The lattice parameter a, band gap and formation energy of crystals of space group P4/mmm that contain oxygen

Using r2SCAN in the unnamed plane-wave code, we obtain the lattice parameter a, band gap and formation energy of 9 crystals of space group P4/mmm that contain oxygen. The table below lists the results. The calculations do not establish that all of these crystals can be made. Several of them exist only in theory.

```
crystal     a (Å)  band gap (eV)  formation energy (eV/atom)
Ba3ZnP2O   4.5796            0.8                      -1.425
Ti2AlAuO6  3.8109            0.0                      -2.018
CeSnO4     3.7230            1.2                      -2.525
Ba2TiRuO6  3.9966            0.0                      -2.721
SrSc2TiO6  3.9330            0.3                      -2.771
K2TaNbO6   3.9930            2.0                      -2.847
Ba2NbGaO6  4.0301            1.0                      -2.904
SrSc2HfO6  3.9305            2.1                      -3.115
SrSc2ZrO6  3.9380            1.7                      -3.152
```

The table shows a general tendency for the formation energy to decrease as the band gap increases, although not in every case. The tendency does not hold for Ba3ZnP2O and Ba2TiRuO6. With 0.8 eV against 0.0 eV, Ba3ZnP2O has the larger band gap, yet its formation energy is higher: -1.425 eV/atom against -2.721 eV/atom.